Crystals of the Cu3Au type and their calculated volumes per atom

Gathered in the table are 15 crystals of the Cu3Au type, together with their volumes per atom as calculated with VASP using PBE. Only the mean atomic mass is independent of the calculations, being determined by the formula alone.

```
crystal	mean atomic mass (u)	volume per atom (Å³)
VBe3	19.49	9.52
BeSi3	23.32	12.79
AlP3	29.98	15.04
MnSi3	34.80	13.55
Al3Pd	46.84	15.54
V3I	69.93	15.34
Sr3Cl	74.58	47.52
Cs3N	103.18	37.98
WSe3	105.19	18.49
Cs3Sc	110.92	74.23
Y3W	112.64	25.81
PtSb3	140.09	23.58
PbSb3	143.12	29.00
KIr3	153.94	16.97
BaOs3	177.00	18.90
```

Taken together, the entries show the mean atomic mass growing with the volume per atom in most cases, so that a larger volume per atom mostly goes with a higher mean atomic mass. One pair that goes against it is Sr3Cl and KIr3. Although Sr3Cl has the larger volume per atom, 47.52 Å³ compared with 16.97 Å³, its mean atomic mass of 74.58 u is lower than the 153.94 u of KIr3. Another case runs against the tendency. Although the volume per atom of Cs3Sc (74.23 Å³) is larger than that of BaOs3 (18.90 Å³), its mean atomic mass, at 110.92 u, is lower than the 177.00 u found for BaOs3. Of the crystals in the table, Cs3Sc has the largest volume per atom, at 74.23 Å³, while VBe3 has the smallest, at 9.52 Å³.

As is usual for PBE, the calculated volumes are likely to be slightly larger than measured values, and the densities correspondingly slightly too low.